# Results for crystals of space group R3m: band gap, shear modulus, elastic constant C11 and bulk modulus

The values below were calculated, not measured. They cover band gap, shear modulus, elastic constant C11 and bulk modulus for 13 crystals of space group R3m and were obtained with LDA in VASP.

| crystal | band gap (eV) | shear modulus (GPa) | C11 (GPa) | bulk modulus (GPa) |
|---|---|---|---|---|
| KNbO3 | 1.81 | 61.29 | 279 | 170.64 |
| ZrHfNi2Sn2 | 0.45 | 85.79 | 259 | 147.35 |
| Hf2AgIrSn2 | 0.78 | 63.20 | 235 | 141.73 |
| AlBAs2 | 0.33 | 61.68 | 173 | 94.35 |
| Al5AsP4 | 1.16 | 45.73 | 157 | 86.58 |
| Be3CdSe3S | 2.47 | 37.72 | 132 | 78.67 |
| Zn2SeS | 1.45 | 33.78 | 131 | 78.19 |
| AlGaSbAs | 0.43 | 36.40 | 120 | 64.43 |
| Zn5TeSe4 | 0.42 | 29.38 | 114 | 67.34 |
| Zn3CdSe3S | 1.10 | 26.51 | 112 | 70.53 |
| BiSb | 0.00 | 25.02 | 98 | 45.57 |
| MgHgS2 | 0.68 | 16.80 | 95 | 63.42 |
| RbKIBr | 3.66 | 7.77 | 27 | 17.12 |

In this set, band gap and bulk modulus appeared unrelated. The largest band gap was found for RbKIBr, at 3.66 eV. The smallest band gap was that of BiSb, at 0.00 eV.

The calculations did not settle whether all of these crystals can be made, and some have never been made.